For 9 crystals that contain aluminium, bulk modulus, Young's modulus, Poisson's ratio and Debye temperature were computed with UPET 0.3.1 at the PET-OMat-S level and are collected below.

<table>
<tr><th>crystal</th><th>bulk modulus (GPa)</th><th>Young's modulus (GPa)</th><th>Poisson's ratio</th><th>elastic Debye temperature (K)</th></tr>
<tr><td>AlGa6InSb8 (F-43m)</td><td>41.03</td><td>65.31</td><td>0.235</td><td>238.14</td></tr>
<tr><td>Al4Sb3As (P3m1)</td><td>51.36</td><td>74.01</td><td>0.260</td><td>293.88</td></tr>
<tr><td>Al2GaInSb4 (P1)</td><td>44.66</td><td>62.51</td><td>0.267</td><td>238.42</td></tr>
<tr><td>Al4CdAs4Se (R3m)</td><td>61.74</td><td>85.55</td><td>0.269</td><td>328.84</td></tr>
<tr><td>Al3In5Sb6P2 (Pm)</td><td>44.78</td><td>60.41</td><td>0.275</td><td>233.59</td></tr>
<tr><td>AlTlAsP (Pmm2)</td><td>56.98</td><td>75.41</td><td>0.279</td><td>261.46</td></tr>
<tr><td>Al2Co2Cu (R-3m)</td><td>130.60</td><td>145.30</td><td>0.315</td><td>427.64</td></tr>
<tr><td>Al6Ag2AsP3Te4 (Fmm2)</td><td>56.35</td><td>61.34</td><td>0.319</td><td>264.42</td></tr>
<tr><td>AlNi4Ge3 (Im-3m)</td><td>135.42</td><td>53.75</td><td>0.434</td><td>224.25</td></tr>
</table>

The highest Poisson's ratio in the table belongs to AlNi4Ge3 (0.434), the lowest to AlGa6InSb8 (0.235). The data show a tendency for Poisson's ratio to be higher where bulk modulus is higher. For Al4CdAs4Se and Al6Ag2AsP3Te4, the trend is reversed: 61.74 GPa against 56.35 GPa in bulk modulus, but 0.269 against 0.319 in Poisson's ratio, so the Poisson's ratio of Al4CdAs4Se is lower. A mean Poisson's ratio of 0.259 is found for the 4 crystals that contain antimony. The remaining crystals average 0.323.

Whether each of these crystals can be synthesised is not settled by such calculations. Some of them exist only on paper.